Table of electron affinity, minimum direct gap and ionisation energy for films that contain aluminium

Below are 14 films that contain aluminium with their electron affinity, minimum direct gap and ionisation energy. The values come from HSE06@PBE calculations in GPAW. Before these calculations, the structures were relaxed with r2SCAN.

```
crystal,crystal structure,film,electron affinity (eV),minimum direct gap (eV),ionisation energy (eV)
AlGa4As4P(100),Imm2,6.0 Å,4.64,1.179,5.57
Al4AsP3(010),Cm,9.8 Å,4.34,1.936,6.03
InAlN2(11-20),P3m1,5.0 Å,4.28,1.653,5.93
Al6SbAs3P2(010),Cm,6.1 Å,4.15,1.867,5.71
AlAs(001),Pa-3,13.9 Å,3.92,1.734,5.65
Al4GeO8(001),C2/m,22.8 Å,3.90,3.993,7.89
AlGa4P5(100),Imm2,7.8 Å,3.89,2.011,5.90
Al2InP3(100),Imm2,7.9 Å,3.83,2.497,6.08
Al2GaSbAs2(100),I-4m2,4.2 Å,3.56,1.875,5.44
GaAlAs2(100),Pmn2_1,4.0 Å,3.41,2.508,5.88
AlGaInP3(010),Cm,3.9 Å,3.39,2.940,6.17
TaAlO4(100),C2/m,5.8 Å,2.55,6.344,8.86
AlN(110),zinc blende,20.1 Å,2.47,4.179,6.56
MgAl2C2(10-11),P-3m1,7.9 Å,1.84,2.412,4.06
```

The largest minimum direct gap belongs to TaAlO4(100) (6.344 eV) and the smallest to AlGa4As4P(100) (1.179 eV). There is a general tendency for the minimum direct gap to decrease as the electron affinity increases. The tendency does not hold for Al4GeO8(001) and MgAl2C2(10-11). Although Al4GeO8(001) has the larger electron affinity of the two (3.90 eV, 1.84 eV), its minimum direct gap of 3.993 eV is larger than the 2.412 eV of MgAl2C2(10-11). Al4AsP3(010) and AlAs(001) are a further exception. Al4AsP3(010) has the larger electron affinity (4.34 eV against 3.92 eV), yet its minimum direct gap of 1.936 eV is larger than that of AlAs(001), which is 1.734 eV. Compare AlAs(001) and Al4GeO8(001): the electron affinity is 3.92 eV and 3.90 eV, practically the same, but the minimum direct gap is 1.734 eV and 3.993 eV. Crystals that contain arsenic (6 of them) have an average minimum direct gap of 1.850 eV, and the others one of 3.254 eV.